Calculations with MACE-MPA-0 in MACE 0.3.16 provide the defect formation energy and maximum shift of a host atom of the 7 point defects in crystals that contain niobium compiled below.

```
crystal    crystal structure                                             defect  defect formation energy (eV)  max. shift of a host atom (Å)
TiNbC2                  R-3m                Ti-on-Nb antisite, cell of 28 atoms                         −0.67                          0.024
TaNbN2                   P-6  Ta-on-Nb antisite (site 3 of 3), cell of 36 atoms                         −0.22                          0.023
NbCo4W                 F-43m                 W-on-Co antisite, cell of 24 atoms                          0.76                          0.102
ScNbInC               P6_3mc                Nb-on-In antisite, cell of 32 atoms                          1.25                          0.044
Nb2InC              P6_3/mmc                  In interstitial, cell of 33 atoms                          4.85                          0.928
K3Ta2NbO9             P4/mmm          O vacancy (site 2 of 4), cell of 29 atoms                          4.88                          0.179
K2NbSbO6                Pmm2                       Sb vacancy, cell of 39 atoms                         10.27                          0.127
```

A larger maximum shift of a host atom generally goes with a higher defect formation energy in this set. The In interstitial in Nb2InC and the Sb vacancy in K2NbSbO6 depart from this tendency. The In interstitial in Nb2InC has the larger maximum shift of a host atom (0.928 Å against 0.127 Å), yet its defect formation energy (4.85 eV) is lower than that of the Sb vacancy in K2NbSbO6 (10.27 eV). Among the entries, the largest maximum shift of a host atom belongs to the In interstitial in Nb2InC, at 0.928 Å, and the smallest to the Ta-on-Nb antisite in TaNbN2, at 0.023 Å. Only neutral defects are treated, and their energies are referenced to the pure elements, with which atoms are exchanged.